Listed below are 10 crystals that contain magnesium together with their band gap and mean nearest-neighbour distance. All values were calculated with PBEsol using the unnamed code.

```
crystal            structure  band gap (eV)  mean nearest-neighbour distance (Å)
Mg3ZnF8                 Immm          5.439                                1.998
KMgF3       cubic perovskite          7.115                                2.161
MgZnSeS                   Cc          2.211                                2.389
Mg2Zn3Se5                R3m          1.497                                2.470
Mg3Cd3SeS5              P3m1          1.182                                2.486
Mg3Zn2Se5             I4/mmm          0.000                                2.672
MgTa3                  Pm-3n          0.000                                2.691
Mg5CdTe6                P31m          2.063                                2.788
Mg5CdTe6                  Pm          1.930                                2.789
ThMg2            cubic Laves          0.000                                3.163
```

Among the listed crystals, the mean nearest-neighbour distance is largest for ThMg2, at 3.163 Å, and smallest for Mg3ZnF8, at 1.998 Å. In general, the mean nearest-neighbour distance is smaller where the band gap is larger. This does not hold for every pair. Mg5CdTe6 (P31m) has a larger band gap than Mg3Cd3SeS5 (2.063 eV against 1.182 eV), but a larger mean nearest-neighbour distance (2.788 Å against 2.486 Å).